## Minimum direct gap and effective electron mass of crystals that contain cadmium

The table lists minimum direct gap and effective electron mass for 7 crystals that contain cadmium, calculated at the LDA level with Elk. All crystal structures had been relaxed with PBEsol prior to these calculations.

```
crystal                    minimum direct gap (eV)  electron mass (mₑ)
CsCdF3 (cubic perovskite)                    4.218               0.392
CdPbTe2 (P3m1)                               1.225               0.297
CdS (wurtzite)                               0.937               0.107
Cd3PbSeS3 (P3m1)                             0.933               0.247
CdS (zinc blende)                            0.860               0.098
ZnCd5Se4S2 (P3m1)                            0.439               0.060
CdSe (wurtzite)                              0.376               0.041
```

CsCdF3 has the largest effective electron mass (0.392 mₑ), CdSe the smallest (0.041 mₑ). Crystals with a larger effective electron mass mostly have a larger minimum direct gap as well. Compared with CdS (wurtzite), Cd3PbSeS3 has a larger effective electron mass, 0.247 mₑ against 0.107 mₑ, but a smaller minimum direct gap, 0.933 eV against 0.937 eV. The 4 crystals that contain sulfur have a mean effective electron mass of 0.128 mₑ, against 0.243 mₑ for the rest.